# Films that contain oxygen: ionisation energy, minimum direct gap and electron affinity

Using the unnamed code at the HSE03 level, we obtain the ionisation energy, minimum direct gap and electron affinity for 15 films that contain oxygen. The table below summarizes them. All structures enter these calculations after a prior relaxation with PBEsol.

| crystal | crystal structure | film | ionisation energy (eV) | minimum direct gap (eV) | electron affinity (eV) |
|---|---|---|---|---|---|
| ZrSeO(001) | P2_13 | 11.6 Å | 4.9 | 2.24 | 2.737 |
| HfO2(100) | P4_2/nmc | 8.9 Å | 5.8 | 4.45 | 1.438 |
| ZnCdO2(11-20) | P3m1 | 8.4 Å | 6.4 | 1.93 | 4.513 |
| Ta2O5(010) | Cmmm | 6.5 Å | 6.5 | 4.23 | 3.329 |
| ScZnGaO4(11-20) | R3m | 4.9 Å | 6.6 | 3.83 | 2.767 |
| AlBiO3(11-20) | R-3 | 10.1 Å | 6.6 | 3.66 | 3.012 |
| KLaTi2O6(100) | I-42m | 10.9 Å | 7.0 | 3.67 | 3.353 |
| Sc2TiSiO7(010) | Cm | 8.7 Å | 7.3 | 5.44 | 1.871 |
| ScInO3(11-20) | R3c | 10.8 Å | 7.4 | 3.26 | 4.108 |
| YNbO4(100) | P2_1 | 15.3 Å | 7.7 | 3.83 | 3.948 |
| TaAlO4(001) | C2/m | 6.1 Å | 7.8 | 5.77 | 1.999 |
| Li2NbBiO6(11-20) | R-3 | 7.8 Å | 8.0 | 2.22 | 5.758 |
| TiO2(110) | P4_2/mnm | 9.7 Å | 8.4 | 2.64 | 5.719 |
| SiGeO4(010) | Cmmm | 6.1 Å | 9.1 | 4.09 | 4.969 |
| SnO2(010) | Pbca | 9.7 Å | 9.2 | 3.08 | 6.200 |

Crystals with a larger electron affinity mostly have a higher ionisation energy as well. ZnCdO2(11-20) and TaAlO4(001) depart from the trend. With an electron affinity of 4.513 eV, ZnCdO2(11-20) exceeds TaAlO4(001) (1.999 eV), yet the ionisation energy of ZnCdO2(11-20), 6.4 eV, is lower than that of TaAlO4(001), 7.8 eV. The ionisation energy spans a range from 4.9 eV for ZrSeO(001) to 9.2 eV for SnO2(010).